The table below lists shear modulus and longitudinal speed of sound for 17 crystals that contain phosphorus. All values were calculated with PET-MAD-S 1.6 in UPET.

```
crystal     structure  shear modulus (GPa)  longitudinal speed of sound (km/s)
Al5Ga3P4N4         P1                73.69                                7.82
B4SbAs2P          R3m               112.96                                7.51
Al6AsP5          P3m1                46.32                                7.33
Ga5BP6             Cm                60.91                                6.46
WP             I4_1md               112.38                                5.72
Al3In4P7          R3m                36.34                                5.58
Al6InAs6P        Imm2                38.58                                5.55
Ta3NbP4            C2                99.05                                5.48
AlPO4             I-4                24.58                                5.32
AlGaIn4P6        P3m1                35.05                                5.20
Al8Sb4As3P      I-4m2                33.60                                5.19
Al5Sb4P          Imm2                30.86                                4.94
MgSnAsP           R3m                21.14                                4.53
In3SbP2        C222_1                26.91                                4.24
In8SbAs6P          Cm                23.67                                3.97
In3Sb2P         I-4m2                23.46                                3.85
Cs4PCl          P-6m2                 5.57                                2.24
```

The shear modulus is highest for B4SbAs2P (112.96 GPa) and lowest for Cs4PCl (5.57 GPa). As a general tendency, the shear modulus is higher in crystals whose longitudinal speed of sound is higher.

The trend does not hold for Al6AsP5 and Ta3NbP4. Although Al6AsP5 has the higher longitudinal speed of sound (7.33 km/s versus 5.48 km/s), its shear modulus of 46.32 GPa is lower than the 99.05 GPa of Ta3NbP4. With almost equal longitudinal speeds of sound of 5.55 km/s and 5.48 km/s, Al6InAs6P and Ta3NbP4 still differ clearly in shear modulus: 38.58 GPa against 99.05 GPa. Not all of these crystals are known to be makeable, since calculations of this kind cannot show that, and some exist only on paper.